The ionisation energy, minimum direct gap and electron affinity of 10 sheets that contain tellurium are shown below. They were computed with VASP 6.6.1 at the HSEsol level. The calculations used structures relaxed beforehand with PBE+D3(BJ).

```
crystal,form,ionisation energy (eV),minimum direct gap (eV),electron affinity (eV)
Ga4TeSe3,2 layers,5.910,1.99,4.011
GaTe,"turned 180°, Te over Ga",5.303,1.93,3.947
Bi3SbTe6,single layer,5.665,1.52,4.378
Bi2Te3,"parallel, Te over Te",5.512,1.30,4.358
Sb2Te3,single layer,5.196,1.22,3.980
BiSbTeSe2,2 layers,5.657,0.86,4.823
Sb2Te2O,2 layers,4.929,0.80,4.146
BiSbTe3,2 layers,5.090,0.73,4.392
Sb2TeSe2,2 layers,5.414,0.72,4.726
BiSb3Te6,2 layers,5.012,0.66,4.387
```

The lowest ionisation energy is found for Sb2Te2O, with 4.929 eV. The highest is found for Ga4TeSe3, with 5.910 eV. The table shows a tendency. The higher the ionisation energy, the larger the minimum direct gap, in most cases.

BiSbTeSe2 goes against this tendency when set beside GaTe. Its ionisation energy is higher (5.657 eV against 5.303 eV). Its minimum direct gap is smaller (0.86 eV against 1.93 eV). Sb2TeSe2 and Sb2Te3 likewise depart from the pattern. Although Sb2TeSe2 has a higher ionisation energy (5.414 eV versus 5.196 eV), its minimum direct gap is smaller (0.72 eV versus 1.22 eV). Averaged over the 3 crystals that contain selenium, the ionisation energy is 5.660 eV. Averaged over the others, it is 5.244 eV. The ionisation energy is almost equal for Bi3SbTe6 (5.665 eV) and BiSbTeSe2 (5.657 eV). The minimum direct gap is not: 1.52 eV against 0.86 eV.